### Density of states near the Fermi level, degree of spin polarisation near the Fermi level and maximum atomic spin moment of crystals that contain oxygen

We look at the density of states near the Fermi level, degree of spin polarisation near the Fermi level and maximum atomic spin moment of 9 crystals that contain oxygen. The numbers are calculated, not measured. The method is PBE, and the program is SIESTA. The column for mean atomic mass comes from the chemical formula alone.

```
crystal            mean atomic mass (u)  DOS within 0.2 eV of the Fermi level (states/eV per atom)  degree of spin polarisation (%)  max. spin moment of an atom (μB)
FeO (NiAs type)                      36                                                      0.557                             98.7                              3.60
CaCoSO (Pmmm)                        37                                                      0.751                             79.1                              1.80
VFeO4 (Cmmm)                         28                                                      0.735                             69.1                              1.57
ScTi2BiO6 (R3)                       45                                                      0.426                             94.0                              0.88
TiAlO3 (R-3)                         25                                                      0.399                             99.9                              0.87
LaScRu2O6 (R3)                       48                                                      0.475                             80.4                              0.78
Rh2Pb2O5 (P4/mmm)                    78                                                      0.796                             26.4                              0.76
CoO (P4_2/mmc)                       37                                                      1.221                             65.8                              0.47
Ir2Pb2O5 (P4/mmm)                    98                                                      0.813                              7.0                              0.39
```

- The range of the density of states near the Fermi level runs from 0.399 states/eV per atom for TiAlO3 to 1.221 states/eV per atom for CoO.
- Crystals with a higher degree of spin polarisation near the Fermi level mostly have a lower density of states near the Fermi level. This is a tendency, not a strict rule.
- FeO and ScTi2BiO6 do not fit the tendency. FeO has a higher degree of spin polarisation near the Fermi level (98.7 %, against 94.0 % for ScTi2BiO6). Its density of states near the Fermi level is higher all the same (0.557 states/eV per atom, against 0.426 states/eV per atom).